## Degree of spin polarisation near the Fermi level and maximum atomic spin moment of crystals of three elements

VASP calculations at the rMS-RPBEl level were carried out for 6 crystals of three elements, and the resulting degree of spin polarisation near the Fermi level and maximum atomic spin moment are tabulated below. The mean atomic mass given in the table is derived from the formula, not from the calculations.

```
crystal                   degree of spin polarisation (%)  mean atomic mass (u)  max. spin moment of an atom (μB)
TiAlCu2 (P4/mmm)                                     10.6                  50.5                               0.7
TiAlAg2 (P4/mmm)                                     10.6                  72.6                               0.9
SrVO3 (cubic perovskite)                             96.4                  37.3                               1.0
Co3InN (Pm-3m)                                       56.3                  61.1                               1.1
Er3InN (Pm-3m)                                       90.8                 126.1                               2.6
FeNiPt2 (P4/mmm)                                     55.1                 126.2                               3.3
```

Where the maximum atomic spin moment is larger, the mean atomic mass is, as a rule, higher too. Against this trend, the mean atomic mass of SrVO3 (37.3 u) is lower than that of TiAlCu2 (50.5 u), even though the maximum atomic spin moment of SrVO3 (1.0 μB) is larger than that of TiAlCu2 (0.7 μB).